**Overview of the calculated volume per atom and density of crystals with the diamond structure**

For 11 crystals with the diamond structure, the volume per atom and density were calculated with r2SCAN. The calculations were performed with VASP 6.6.1, and the results are collected in the table.

| crystal | volume per atom (Å³) | density (g/cm³) |
|---|---|---|
| Te | 45.84 | 4.62 |
| Y | 40.72 | 3.63 |
| Cu | 18.16 | 5.81 |
| W | 24.44 | 12.49 |
| Br | 42.19 | 3.15 |
| La | 37.00 | 6.23 |
| Mg | 40.54 | 1.00 |
| Cs | 140.64 | 1.57 |
| Ga | 23.96 | 4.83 |
| Ag | 28.66 | 6.25 |
| Pt | 23.44 | 13.82 |

In general, a larger volume per atom is accompanied by a lower density. This trend is not followed by Te and Mg. For Te, the volume per atom is 45.84 Å³ and the density is 4.62 g/cm³, while for Mg they are 40.54 Å³ and 1.00 g/cm³. Thus the volume per atom of Te is larger, but its density is higher. Since density is the mean atomic mass divided by the volume per atom, the greater density of Te relative to Mg results from its heavier atoms (127.6 u against 24.3 u), despite its larger volume per atom. The volume per atom is largest for Cs (140.64 Å³) and smallest for Cu (18.16 Å³).